### Table of effective electron mass, effective hole mass and mean nearest-neighbour distance for crystals of three elements

Below are 12 crystals of three elements with their effective electron mass, effective hole mass and mean nearest-neighbour distance, each calculated with r2SCAN+D4 using VASP 6.6.1.

```json
[
  {"crystal": "Al2Ga3As5 (R3m)", "electron mass (mₑ)": 0.09, "hole mass (mₑ)": 0.2, "mean nearest-neighbour distance (Å)": 2.445},
  {"crystal": "MgZn3Se4 (P3m1)", "electron mass (mₑ)": 0.14, "hole mass (mₑ)": 0.4, "mean nearest-neighbour distance (Å)": 2.459},
  {"crystal": "GaInS2 (P6_3mc)", "electron mass (mₑ)": 0.20, "hole mass (mₑ)": 0.4, "mean nearest-neighbour distance (Å)": 2.429},
  {"crystal": "Ag2ICl (P4mm)", "electron mass (mₑ)": 0.24, "hole mass (mₑ)": 0.8, "mean nearest-neighbour distance (Å)": 2.718},
  {"crystal": "ZnSiN2 (R3m)", "electron mass (mₑ)": 0.26, "hole mass (mₑ)": 0.7, "mean nearest-neighbour distance (Å)": 1.771},
  {"crystal": "BiSI (Pnma)", "electron mass (mₑ)": 0.36, "hole mass (mₑ)": 1.1, "mean nearest-neighbour distance (Å)": 2.798},
  {"crystal": "K4BrCl3 (Im-3m)", "electron mass (mₑ)": 0.39, "hole mass (mₑ)": 1.2, "mean nearest-neighbour distance (Å)": 3.298},
  {"crystal": "MgSiAs2 (Pna2_1)", "electron mass (mₑ)": 0.39, "hole mass (mₑ)": 0.3, "mean nearest-neighbour distance (Å)": 2.403},
  {"crystal": "BiSBr (Pnma)", "electron mass (mₑ)": 0.41, "hole mass (mₑ)": 1.1, "mean nearest-neighbour distance (Å)": 2.748},
  {"crystal": "SiTeS (Ima2)", "electron mass (mₑ)": 0.55, "hole mass (mₑ)": 1.0, "mean nearest-neighbour distance (Å)": 2.266},
  {"crystal": "La2Te2S (R-3m)", "electron mass (mₑ)": 0.61, "hole mass (mₑ)": 1.3, "mean nearest-neighbour distance (Å)": 3.100},
  {"crystal": "CaCO3 (R-3c)", "electron mass (mₑ)": 1.84, "hole mass (mₑ)": 2.6, "mean nearest-neighbour distance (Å)": 1.504}
]
```

Crystals with a larger effective hole mass tend to have a larger effective electron mass as well, though not in every case. Ag2ICl runs against this trend. Its effective hole mass is larger than that of MgSiAs2 (0.8 mₑ against 0.3 mₑ), yet its effective electron mass is smaller (0.24 mₑ against 0.39 mₑ). The table places CaCO3 at the top in effective hole mass with 2.6 mₑ and Al2Ga3As5 at the bottom with 0.2 mₑ.